**Crystals of space group I-42m: transverse speed of sound, elastic constant C33 and mean nearest-neighbour distance**

For 14 crystals of space group I-42m, the transverse speed of sound, elastic constant C33 and mean nearest-neighbour distance were calculated with PBEsol, using VASP 6.6.1. The values are given in the table below.

```
crystal,transverse speed of sound (km/s),C33 (GPa),mean nearest-neighbour distance (Å)
Cs3NbO8,1.599,42.02,1.89
BeAg2PbS4,1.770,89.50,2.26
CdAg2SiS4,1.975,85.32,2.28
Mg2AlCuS4,2.934,95.81,2.31
AlCd2AgS4,2.073,79.12,2.36
Mg2AlCuSe4,2.214,78.21,2.45
Mg2GaCuSe4,2.138,77.98,2.46
NbCu3Te4,1.180,73.29,2.56
CdCu2SiTe4,1.966,72.62,2.58
CdAg2SiTe4,1.605,59.74,2.63
Mg2AlCuTe4,1.895,62.59,2.64
Mg2AlAgTe4,1.734,53.20,2.69
TlAgHg2Te4,1.344,51.81,2.78
Cs2HgSnTe4,1.106,41.37,3.04
```

Mg2AlCuS4 is found to have the highest transverse speed of sound in the table (2.934 km/s), while Cs2HgSnTe4 has the lowest (1.106 km/s). A higher elastic constant C33 tends to go with a higher transverse speed of sound in this table. An exception is found in BeAg2PbS4 and Mg2GaCuSe4: BeAg2PbS4 has the higher elastic constant C33 of the two (89.50 GPa against 77.98 GPa), yet its transverse speed of sound is lower than that of Mg2GaCuSe4 (1.770 km/s against 2.138 km/s). NbCu3Te4 and Mg2AlAgTe4 constitute a further counterexample. The higher elastic constant C33 is obtained for NbCu3Te4, at 73.29 GPa compared with 53.20 GPa for Mg2AlAgTe4. Nevertheless, the transverse speed of sound of NbCu3Te4 (1.180 km/s) is lower than the 1.734 km/s calculated for Mg2AlAgTe4. For the 5 crystals that contain magnesium, the mean transverse speed of sound is 2.183 km/s. For the remaining crystals it is 1.624 km/s.

No statement on whether all of these crystals can be made follows from calculations of this kind, and some of them exist only on paper.